The bulk modulus and lattice parameter c shown for these 9 crystals of space group P1 that contain nitrogen come from PET-MAD-S 1.6 calculations run in UPET.

| crystal | bulk modulus (GPa) | c (Å) |
|---|---|---|
| Ga6AsP4N | 86.9 | 6.5223 |
| Al4B2P5N | 109.9 | 6.1191 |
| Mg4Si2GeSnN8 | 156.4 | 6.6149 |
| ZrHf3SiCN2 | 162.0 | 7.2881 |
| Zn4Si2GeSnN8 | 180.3 | 6.4399 |
| MgZn3Si4N8 | 193.5 | 6.3037 |
| AlGaB2N4 | 209.3 | 5.8530 |
| Si2Ge3SnN8 | 216.1 | 5.8940 |
| TaNbN | 230.3 | 5.3222 |

TaNbN has the highest bulk modulus in the table (230.3 GPa). The lowest belongs to Ga6AsP4N (86.9 GPa). In most cases, a crystal with a higher bulk modulus has a smaller lattice parameter c. One exception is ZrHf3SiCN2. It has a higher bulk modulus than Ga6AsP4N, 162.0 GPa against 86.9 GPa, but a larger lattice parameter c, 7.2881 Å against 6.5223 Å.